**Crystals that contain calcium: band gap, elastic constant C33 and bulk modulus**

This update covers 6 crystals that contain calcium, with the band gap, elastic constant C33 and bulk modulus of each calculated with AM05 in SIESTA.

```
crystal	structure	band gap (eV)	C33 (GPa)	bulk modulus (GPa)
CaSnO3	R-3	2.826	161	122.5
NaCaLaBr6	P312	3.701	31	24.4
NaCaLaCl6	P312	4.445	34	28.8
CaClF	P4/nmm	5.768	70	55.2
CaCu2S2	I4/mmm	1.023	159	83.3
CaIn2Te4	I-4	1.262	16	21.2
```

The bulk modulus is highest for CaSnO3 and lowest for CaIn2Te4, with values of 122.5 GPa and 21.2 GPa. If we rank the crystals by elastic constant C33, we get the same list as when ranking them by bulk modulus, without a single swap. Band gaps calculated with AM05 are usually smaller than measured ones.